## Copper vacancies in crystals that contain oxygen compared by maximum shift of a host atom and outward shift of the neighbours

This table covers 12 copper vacancies in crystals that contain oxygen. It shows maximum shift of a host atom and outward shift of the neighbours. Each value is a PBE result from VASP 6.6.1.

| crystal | crystal structure | defect | max. shift of a host atom (Å) | mean outward shift of neighbours (Å) |
|---|---|---|---|---|
| LaCuTeO | P4/nmm | Cu vacancy, cell of 31 atoms | 0.064 | -0.04 |
| AlCuO2 | P6_3/mmc | Cu vacancy, cell of 31 atoms | 0.049 | 0.05 |
| GaCuO2 | P6_3/mmc | Cu vacancy, −1% biaxial strain in the (0001) plane, cell of 31 atoms | 0.053 | 0.05 |
| ScAlCu2O4 | P2/m | Cu vacancy (site 2 of 2), cell of 31 atoms | 0.153 | 0.06 |
| AlInCu2O4 | Pnnm | Cu vacancy, cell of 31 atoms | 0.108 | 0.07 |
| CuRhO2 | R-3m | Cu vacancy, cell of 27 atoms | 0.107 | 0.09 |
| NaLiCu2O4 | P-1 | Cu vacancy (site 1 of 2), cell of 23 atoms | 1.096 | 0.09 |
| CuScO2 | P6_3/mmc | Cu vacancy, cell of 31 atoms | 0.102 | 0.10 |
| Ba2Ca2Cu3HgO8 | P4/mmm | Cu vacancy (site 2 of 2), cell of 31 atoms | 0.116 | 0.12 |
| BaYCu2O5 | P4/mmm | Cu vacancy, cell of 35 atoms | 0.212 | 0.13 |
| InCu3O2 | R-3m | Cu vacancy, cell of 23 atoms | 0.322 | 0.13 |
| LiCuO | C2/m | Cu vacancy (5-fold site), cell of 23 atoms | 1.237 | 0.78 |

The largest outward shift of the neighbours belongs to the Cu vacancy in LiCuO (0.78 Å). The smallest outward shift of the neighbours belongs to the Cu vacancy in LaCuTeO (-0.04 Å). Maximum shift of a host atom and outward shift of the neighbours tend to move together. Where the maximum shift of a host atom is larger, the outward shift of the neighbours is mostly larger. One exception is the Cu vacancy in ScAlCu2O4 compared with the Cu vacancy in CuScO2. The maximum shift of a host atom of the Cu vacancy in ScAlCu2O4 is larger (0.153 Å against 0.102 Å). Its outward shift of the neighbours, 0.06 Å, is still smaller than the 0.10 Å of the Cu vacancy in CuScO2.